The table below collects the maximum shift of a host atom and gap between filled and empty levels for 16 point defects in crystals that contain hafnium. Every value comes from a PBE calculation carried out in VASP.

```json
[
  {"crystal": "ZrHfSi2O8", "crystal structure": "I-4m2", "defect": "Hf-on-Si antisite (site 1 of 2), cell of 36 atoms", "max. shift of a host atom (Å)": 0.3, "gap between filled and empty levels (eV)": 4.66},
  {"crystal": "ZrHfO4", "crystal structure": "Pmmn", "defect": "Zr-on-Hf antisite, cell of 48 atoms", "max. shift of a host atom (Å)": 0.0, "gap between filled and empty levels (eV)": 4.19},
  {"crystal": "Hf3GeO8", "crystal structure": "P-43m", "defect": "O vacancy (4-fold site), cell of 23 atoms", "max. shift of a host atom (Å)": 0.3, "gap between filled and empty levels (eV)": 3.12},
  {"crystal": "HfGeSn2O8", "crystal structure": "Cmm2", "defect": "O vacancy (site 3 of 4), cell of 23 atoms", "max. shift of a host atom (Å)": 0.6, "gap between filled and empty levels (eV)": 1.94},
  {"crystal": "Zr3HfO8", "crystal structure": "Amm2", "defect": "Zr interstitial, cell of 25 atoms", "max. shift of a host atom (Å)": 0.2, "gap between filled and empty levels (eV)": 1.02},
  {"crystal": "BaSrHf2O6", "crystal structure": "P4/mmm", "defect": "O vacancy (site 2 of 2), cell of 29 atoms", "max. shift of a host atom (Å)": 0.2, "gap between filled and empty levels (eV)": 0.69},
  {"crystal": "HfSiO4", "crystal structure": "F-43m", "defect": "Hf vacancy, cell of 23 atoms", "max. shift of a host atom (Å)": 0.9, "gap between filled and empty levels (eV)": 0.51},
  {"crystal": "HfSn3S8", "crystal structure": "R-3m", "defect": "S vacancy (next to 3 Sn), cell of 23 atoms", "max. shift of a host atom (Å)": 0.5, "gap between filled and empty levels (eV)": 0.42},
  {"crystal": "HfO2", "crystal structure": "I4_1/amd", "defect": "Hf vacancy, cell of 29 atoms", "max. shift of a host atom (Å)": 0.3, "gap between filled and empty levels (eV)": 0.33},
  {"crystal": "ZrHf3O8", "crystal structure": "I-42m", "defect": "Li interstitial, cell of 25 atoms", "max. shift of a host atom (Å)": 0.3, "gap between filled and empty levels (eV)": 0.17},
  {"crystal": "HfSnO4", "crystal structure": "Cmmm", "defect": "Li interstitial, cell of 25 atoms", "max. shift of a host atom (Å)": 0.1, "gap between filled and empty levels (eV)": 0.00},
  {"crystal": "HfSi3O8", "crystal structure": "P2", "defect": "Si vacancy (site 3 of 3), cell of 23 atoms", "max. shift of a host atom (Å)": 0.3, "gap between filled and empty levels (eV)": 0.00},
  {"crystal": "HfSn3O8", "crystal structure": "Pmmm", "defect": "Sn vacancy (site 1 of 3), cell of 23 atoms", "max. shift of a host atom (Å)": 0.1, "gap between filled and empty levels (eV)": 0.00},
  {"crystal": "SrHfMoO6", "crystal structure": "F-43m", "defect": "Sr vacancy, cell of 35 atoms", "max. shift of a host atom (Å)": 0.1, "gap between filled and empty levels (eV)": 0.00},
  {"crystal": "HfWO5", "crystal structure": "Pmma", "defect": "O vacancy (site 4 of 4), cell of 27 atoms", "max. shift of a host atom (Å)": 0.1, "gap between filled and empty levels (eV)": 0.00},
  {"crystal": "Hf2VAlO8", "crystal structure": "I-4", "defect": "Hf vacancy (site 1 of 2), cell of 23 atoms", "max. shift of a host atom (Å)": 0.5, "gap between filled and empty levels (eV)": 0.00}
]
```

The mean gap between filled and empty levels is 2.51 eV among the 4 crystals that contain zirconium and 0.58 eV among the rest. In this table, the maximum shift of a host atom and the gap between filled and empty levels show no clear relation to each other.